Runs in VASP 6.6.1 with PBE+U gave the lattice parameter a and net spin moment per atom of the 7 crystals of space group P6_3mc that contain gallium listed in the table. Calculations like these do not tell whether a crystal can be made. Some of the crystals listed exist only on paper.

```
crystal       a (Å)  net moment per atom (μB)
Eu8Ga3Co     10.880                       4.9
Gd8Ga3Co     10.166                       4.8
Li4Eu4GaSn3   9.823                       2.5
Na3Gd3GaAs4   9.506                       2.1
Gd3Ga4Cu8     8.838                       1.5
LiEuGa        9.652                       1.3
Na3Eu3GaAs4   9.654                       0.6
```

The lattice parameter a was largest for Eu8Ga3Co (10.880 Å) and smallest for Gd3Ga4Cu8 (8.838 Å). A larger lattice parameter a tended to go with a larger net spin moment per atom in this table. Against this tendency, the net spin moment per atom of Na3Eu3GaAs4 (0.6 μB) was smaller than that of Na3Gd3GaAs4 (2.1 μB), even though Na3Eu3GaAs4 had the larger lattice parameter a (9.654 Å against 9.506 Å).